# A table of minimum direct gaps for crystals that contain aluminium

The minimum direct gaps shown for these 8 crystals that contain aluminium are calculated values, obtained with RS-DDH in VASP. Before these calculations, the crystal structures were relaxed with r2SCAN. The mean atomic mass column is read off the formula, not computed in the runs.

```
crystal     structure  minimum direct gap (eV)  mean atomic mass (u)
InAlSb2        Pmn2_1                    0.951                  96.3
AlSb         P4_2/mnm                    1.464                  74.4
AlIn5As2P4       P3m1                    0.678                  72.9
AlIn2AsP2       I-4m2                    1.446                  65.6
AlGa5As2P4       P3m1                    1.504                  54.1
AlAs         P4_2/mnm                    2.240                  51.0
AlGeP            P3m1                    1.588                  43.5
AlP          P4_2/mnm                    2.594                  29.0
```

The largest minimum direct gap in the table belongs to AlP, at 2.594 eV, and the smallest minimum direct gap to AlIn5As2P4, at 0.678 eV. Sorting the table by mean atomic mass reveals a broad trend: crystals with a higher mean atomic mass mostly have a smaller minimum direct gap. The rule does not hold for every pair. InAlSb2 has a higher mean atomic mass than AlIn5As2P4 (96.3 u against 72.9 u), yet a larger minimum direct gap (0.951 eV against 0.678 eV). A mean minimum direct gap of 1.025 eV for the 3 crystals that contain indium stands against 1.878 eV for all the others. Down a group, the minimum direct gap declines at each step in this series: AlP 2.594 eV, AlAs 2.240 eV, AlSb 1.464 eV.